For 8 crystals that contain platinum, the density and volume per atom were calculated with MACE-MPA-0+D3(BJ). The calculations were run in MACE 0.3.16, and the results are collected in the table below. Mean atomic masses are taken from the formula of each crystal.

| crystal | density (g/cm³) | mean atomic mass (u) | volume per atom (Å³) |
|---|---|---|---|
| ScAgPt3O8 (R3m) | 8.85 | 66.6 | 12.50 |
| PtRuSiGe (P2_1) | 11.90 | 99.2 | 13.84 |
| PtSeS (P3m1) | 8.30 | 102.0 | 20.41 |
| HfPtSe2S2 (Pm) | 7.63 | 99.3 | 21.62 |
| PtSnSe2S2 (P3m1) | 6.66 | 89.3 | 22.25 |
| LaPtSb (half-Heusler) | 9.87 | 151.9 | 25.56 |
| K2PtI3Br (Amm2) | 4.47 | 104.8 | 38.98 |
| K2PtI4 (P4/mmm) | 4.46 | 111.6 | 41.51 |

The volume per atom ranges from 12.50 Å³ for ScAgPt3O8 to 41.51 Å³ for K2PtI4. Crystals with a higher mean atomic mass tend to have a larger volume per atom as well. PtSeS and PtSnSe2S2 run against this tendency. PtSeS has the higher mean atomic mass (102.0 u against 89.3 u), yet its volume per atom is smaller (20.41 Å³ against 22.25 Å³). Whether each of these crystals can actually be made is not shown by such calculations. Some are known only on paper.